Calculations with r2SCAN in VASP 6.6.1 give the band gap, lattice parameter a and formation energy of the 8 crystals of space group Aem2 that contain oxygen shown in the table. Calculations of this type do not establish that all of these crystals can be made, and some have never been more than a model.

```
crystal    band gap (eV)   a (Å)  formation energy (eV/atom)
LaLuMgO4           4.436  5.5668                      -3.472
LaYMgO4            4.322  5.5798                      -3.516
LaMgScO4           3.958  5.4946                      -3.414
LaMgAlO4           3.172  5.2152                      -3.200
LiVPO5             1.327  4.3866                      -2.593
La2TeSO2           0.332  6.1735                      -2.802
GaCd2AgO4          0.000  6.8953                      -1.240
GaCd2AuO4          0.000  6.8669                      -1.080
```

- The 4 crystals that contain magnesium have a mean band gap of 3.972 eV. The others have a mean of 0.415 eV.
- A larger band gap mostly goes with a lower formation energy in this table.
- The trend does not hold for every pair. LaLuMgO4 has the larger band gap (4.436 eV against 4.322 eV), yet its formation energy is higher than that of LaYMgO4 (-3.472 eV/atom against -3.516 eV/atom).